This table collects 14 crystals of three elements. Their Fermi velocity, mean nearest-neighbour distance and degree of spin polarisation near the Fermi level were calculated with VASP 6.6.1 at the LAK level.

| crystal | mean Fermi velocity (×10⁵ m/s) | mean nearest-neighbour distance (Å) | degree of spin polarisation (%) |
|---|---|---|---|
| NbCo2Pt (Heusler) | 3.9 | 2.667 | 3.02 |
| TiCuMo (half-Heusler) | 3.1 | 2.643 | 6.73 |
| NbCo2Ir (Heusler) | 3.4 | 2.648 | 22.07 |
| Fe2NiSn (F-43m) | 5.2 | 2.643 | 23.10 |
| Fe2PtSn (F-43m) | 5.9 | 2.729 | 28.07 |
| Fe2RuSn (F-43m) | 3.9 | 2.700 | 39.83 |
| Fe2IrSn (F-43m) | 4.5 | 2.703 | 45.03 |
| MnNi2Pt (C2/m) | 3.7 | 2.623 | 58.33 |
| CoNi2Pt (C2/m) | 3.5 | 2.579 | 65.00 |
| FeNi2Pt (C2/m) | 2.8 | 2.566 | 71.10 |
| AlCoPt (half-Heusler) | 2.5 | 2.533 | 72.14 |
| MnCo2Si (Heusler) | 5.7 | 2.449 | 75.57 |
| NbAlCo2 (Heusler) | 4.5 | 2.608 | 96.27 |
| VNiSi (half-Heusler) | 1.6 | 2.382 | 98.92 |

Of all entries, NbCo2Pt has the lowest degree of spin polarisation near the Fermi level and VNiSi the highest, at 3.02 % and 98.92 % respectively. Looking at mean nearest-neighbour distance and degree of spin polarisation near the Fermi level side by side, most crystals with a larger mean nearest-neighbour distance show a lower degree of spin polarisation near the Fermi level.

An example that goes the other way: the mean nearest-neighbour distance of Fe2IrSn (2.703 Å) is larger than that of TiCuMo (2.643 Å), and still Fe2IrSn has a higher degree of spin polarisation near the Fermi level, 45.03 % compared with 6.73 %. Fe2PtSn and NbCo2Pt form another exception. The mean nearest-neighbour distance of Fe2PtSn is 2.729 Å and that of NbCo2Pt is 2.667 Å, so Fe2PtSn has the larger mean nearest-neighbour distance of the two. Its degree of spin polarisation near the Fermi level, however, is higher: 28.07 % for Fe2PtSn against 3.02 % for NbCo2Pt.